# Bulk modulus, volume per atom and Young's modulus of crystals that contain germanium

We calculated the bulk modulus, volume per atom and Young's modulus of 13 crystals that contain germanium with SevenNet-l3i5, using SevenNet 0.13.0. The results are collected in the table.

\begin{tabular}{lrrrr}
\hline
crystal & structure & bulk modulus (GPa) & volume per atom (Å³) & Young's modulus (GPa) \\
\hline
Si6GeSnO16 & C2/m & 258.7 & 8.7 & 398.67 \\
Si6GeSnO16 & Immm & 252.9 & 8.7 & 393.41 \\
Si2GeSnO8 & P2/m & 228.6 & 9.4 & 348.89 \\
Ti4Ni4Si3Ge & Pm & 165.0 & 13.4 & 170.30 \\
PdIr3Si3Ge & Pm & 164.2 & 15.0 & 118.31 \\
LuFe6Si3Ge3 & P-6m2 & 160.2 & 13.2 & 190.91 \\
CoPtGe2 & Pmc2\_1 & 142.2 & 14.9 & 104.18 \\
NiPdPt2Ge4 & Pm & 129.8 & 16.0 & 79.06 \\
HfTiGe2 & P2\_1/m & 129.3 & 17.4 & 126.33 \\
PdPtGe2 & Pmn2\_1 & 120.7 & 16.8 & 69.53 \\
SiGe & Cm & 78.5 & 22.0 & 101.15 \\
ZrSi2Ge2C & Imm2 & 75.3 & 18.8 & 26.05 \\
ZnAg2GeSe2S2 & Fmm2 & 50.4 & 23.9 & 39.74 \\
\hline
\end{tabular}

The 3 crystals that contain tin had a mean volume per atom of 8.9 Å³, the others one of 17.1 Å³. There was a general trend in the table for the bulk modulus to be lower when the volume per atom was larger. Comparing Ti4Ni4Si3Ge with LuFe6Si3Ge3 gave an exception. Ti4Ni4Si3Ge had a larger volume per atom, 13.4 Å³ against 13.2 Å³, and still a bulk modulus that was higher, 165.0 GPa against 160.2 GPa.